The table lists 10 films with (11-20) faces with their mean nearest-neighbour distance, minimum direct gap and electron affinity, all calculated with PBEsol in Quantum ESPRESSO.

```
crystal	crystal structure	film	mean nearest-neighbour distance (Å)	minimum direct gap (eV)	electron affinity (eV)
Cd2AsBr(11-20)	P3m1	8.3 Å	2.6380	0.49	4.546
MgZn2P2(11-20)	P-3m1	5.9 Å	2.4298	0.62	4.353
ZnSiN2(11-20)	R3m	6.1 Å	1.7486	1.53	4.238
Y6Sc3Al3S4O14(11-20)	–	8 Å, S at the surface	2.0262	3.11	4.088
AgInTe2(11-20)	R3m	4.6 Å	2.7124	1.59	3.876
ScZnInO4(11-20)	R3m	8.5 Å	1.9855	1.90	3.503
ZnTe(11-20)	wurtzite	10.7 Å	2.5912	1.96	3.309
CsRbTiF6(11-20)	P3m1	12.1 Å	2.0885	4.53	3.269
AlGaB2N4(11-20)	P3m1	7.2 Å	1.5980	2.20	2.949
YAlO3(11-20)	R-3c	5.3 Å	1.9129	4.07	2.337
```

The minimum direct gap is largest for CsRbTiF6(11-20) (4.53 eV) and smallest for Cd2AsBr(11-20) (0.49 eV). The minimum direct gap and the electron affinity tend to run against each other. A larger minimum direct gap usually comes with a smaller electron affinity. Compare Y6Sc3Al3S4O14(11-20) and ScZnInO4(11-20): the minimum direct gap is 3.11 eV for Y6Sc3Al3S4O14(11-20) and 1.90 eV for ScZnInO4(11-20), while the electron affinity is 4.088 eV and 3.503 eV. So here the larger minimum direct gap goes with the larger electron affinity. The 3 crystals that contain aluminium have a mean minimum direct gap of 3.13 eV, the others one of 1.80 eV.